The values below are calculated with PET-MAD-S 1.6 in UPET 0.3.1 and cover the mean nearest-neighbour distance, bulk modulus and maximum zone-centre phonon frequency without LO shift of 11 crystals of three elements. The mean atomic mass follows from the formula alone and is not a result of the calculations.

```
crystal	structure	mean nearest-neighbour distance (Å)	mean atomic mass (u)	bulk modulus (GPa)	max. phonon at Γ, no LO shift (cm⁻¹)
BaSrIn6	Fm-3m	3.470	114.2	32	137.31
K2AgBr3	P-3m1	3.108	71.0	22	162.32
NaAgSe	P4/nmm	2.857	69.9	38	171.21
In2SbP	P4/mmm	2.907	95.6	65	180.86
Nb2WMo2	C2/m	2.731	112.3	163	209.78
LiSbSe2	R-3m	2.832	71.7	39	244.57
In5As2P3	Cm	2.573	81.7	61	323.87
VZn2Al	P4/mmm	2.652	52.2	120	349.63
Zr2Ta3C5	I4/mmm	2.235	78.5	236	618.24
Ta3NbC2	C2/m	2.192	110.0	241	673.63
TiNbN2	P-3m1	2.152	42.2	244	694.53
```

The data show a broad trend in which the bulk modulus is higher where the maximum zone-centre phonon frequency without LO shift is higher. LiSbSe2 departs from this trend: its maximum zone-centre phonon frequency without LO shift is higher than that of In2SbP (244.57 cm⁻¹ against 180.86 cm⁻¹), yet its bulk modulus is lower (39 GPa against 65 GPa). The comparison of In5As2P3 with Nb2WMo2 yields another exception. Here In5As2P3 shows the higher maximum zone-centre phonon frequency without LO shift, 323.87 cm⁻¹ against 209.78 cm⁻¹, and nonetheless its bulk modulus is lower, 61 GPa against 163 GPa. The bulk modulus ranges from 22 GPa for K2AgBr3 to 244 GPa for TiNbN2. Separating the 3 crystals that contain niobium from the rest gives mean values of bulk modulus of 216 GPa and 77 GPa, respectively.